Calculated substitution energy and density of states near the Fermi level for point defects in crystals that contain niobium

This table covers 8 point defects in crystals that contain niobium. For each, the substitution energy and density of states near the Fermi level were computed with r2SCAN. VASP 6.6.1 was used.

| crystal | crystal structure | defect | substitution energy (eV) | DOS within 0.4 eV of the Fermi level (states/eV per atom) |
|---|---|---|---|---|
| NbSiC2 | P3m1 | Mo-doped, cell of 32 atoms | 0.89 | 0.29 |
| Nb3S4 | P6_3/m | Sb-doped, cell of 28 atoms | 4.27 | 0.28 |
| Nb3Pt | Pm-3n | Ni-doped, cell of 32 atoms | 1.56 | 1.05 |
| Hf3Nb2C5 | R-3m | B-doped, cell of 30 atoms | 0.60 | 0.26 |
| NbAlRu2 | Heusler | Hg-doped, cell of 32 atoms | 3.26 | 0.24 |
| Ti2NbSi2 | P4/mbm | Mn-doped, cell of 30 atoms | 1.65 | 0.49 |
| NbSi3C4 | P3m1 | B-doped, cell of 32 atoms | 0.94 | 0.27 |
| NbPbS2 | P6_3/mmc | Te-doped, cell of 32 atoms | 1.59 | 0.33 |

Between substitution energy and density of states near the Fermi level, no clear connection appears in this table. The substitution energy is almost equal for Ni-doped Nb3Pt (1.56 eV) and Te-doped NbPbS2 (1.59 eV). The density of states near the Fermi level, however, is 1.05 states/eV per atom for Ni-doped Nb3Pt and 0.33 states/eV per atom for Te-doped NbPbS2.

All defects are taken as neutral, and their energies refer to atoms exchanged with the pure elements.